Listed here are 9 crystals that contain rhodium with their density, Fermi velocity and mean nearest-neighbour distance, as calculated with PBEsol in GPAW 26.7.0.

```
crystal           density (g/cm³)  mean Fermi velocity (×10⁵ m/s)  mean nearest-neighbour distance (Å)
Li2InRh (F-43m)             6.331                           7.549                                 2.70
RhRu (R-3m)                12.582                           6.255                                 2.67
Ga2PtRh (P4/mmm)           12.817                           5.505                                 2.63
AlRh (R-3m)                 7.743                           5.222                                 2.57
PdRhO2 (R-3m)               8.366                           5.021                                 2.00
Nb2GaRh (Pmmm)              9.574                           4.703                                 2.69
ZnRh (CsCl type)           10.558                           4.562                                 2.58
LiRh (WC type)              6.952                           4.361                                 2.64
TiRh (R-3m)                 8.403                           4.299                                 2.62
```

I find no clear connection between density and mean nearest-neighbour distance among these crystals. A near match in density (8.366 g/cm³ for PdRhO2, 8.403 g/cm³ for TiRh) does not bring a match in mean nearest-neighbour distance, which is 2.00 Å and 2.62 Å respectively. No crystal here exceeds the density of Ga2PtRh, which is 12.817 g/cm³, and none falls below that of Li2InRh, which is 6.331 g/cm³.